UPET 0.3.1 calculations with PET-OMat-S provided the shear modulus, Poisson's ratio and transverse speed of sound of the 12 crystals of space group C2/m that contain cobalt in the table.

```
crystal      shear modulus (GPa)  Poisson's ratio  transverse speed of sound (km/s)
CoNi2IrSi8                  41.2           0.3830                             2.627
Co4RuSi10                   61.0           0.3280                             3.432
Fe4Co2NiPt                  61.7           0.3238                             2.448
MnCr3Co4Ge4                 68.7           0.3200                             2.872
MnFeCo2Ni4                  87.4           0.2943                             3.178
CoNi2                       96.5           0.2816                             3.266
Co7Rh                       88.1           0.2729                             3.063
Fe5Co2                      84.1           0.2694                             3.198
Fe6Co                       84.0           0.2542                             3.214
Na3InCo2O6                  66.5           0.2410                             3.605
Co3Ru                       99.2           0.2190                             3.164
MnCo3                      105.5           0.1844                             3.460
```

The table shows a tendency for the Poisson's ratio and the shear modulus to vary in opposite directions. MnFeCo2Ni4 departs from this tendency: its Poisson's ratio is higher than that of Na3InCo2O6 (0.2943 against 0.2410), yet its shear modulus is higher (87.4 GPa against 66.5 GPa). The 4 crystals in the table that contain nickel differ in mean Poisson's ratio from the others: 0.3207 compared with 0.2611.